### Crystals of space group Cmce: calculated maximum atomic spin moment and band gap on the k-point mesh

The maximum atomic spin moment and band gap on the k-point mesh of 13 crystals of space group Cmce are listed below. They were computed with VASP, using r2SCAN. The structures used here come from an earlier relaxation with PBE+U. Zero stands for any gap under 0.1 eV.

| crystal | max. spin moment of an atom (μB) | gap on the k-point mesh (eV) |
|---|---|---|
| SrMnTlO3 | 3.66 | 0.0 |
| KSrCoO3 | 2.80 | 0.9 |
| Mn2Pb4O7 | 3.70 | 0.6 |
| Sr2MnGa2O6 | 4.54 | 0.9 |
| KBaFeO3 | 3.84 | 2.5 |
| Sr2NiF6 | 1.77 | 2.0 |
| Ba3Cr2O7 | 1.99 | 0.5 |
| KBaVO3 | 1.69 | 1.1 |
| Sr2FeF6 | 3.72 | 1.5 |
| FeNi2As2O8 | 3.67 | 0.7 |
| Cr2Pb4O7 | 2.81 | 0.9 |
| KSrVO3 | 1.71 | 1.2 |
| V2Cd4O7 | 1.76 | 0.0 |

The maximum atomic spin moment is largest for Sr2MnGa2O6, with 4.54 μB. It is smallest for KBaVO3, with 1.69 μB. The band gap on the k-point mesh does not follow the maximum atomic spin moment in any clear way in this table. Compare SrMnTlO3 with Sr2FeF6. Their values of maximum atomic spin moment are close, at 3.66 μB and 3.72 μB. Their values of band gap on the k-point mesh are not: 0.0 eV and 1.5 eV.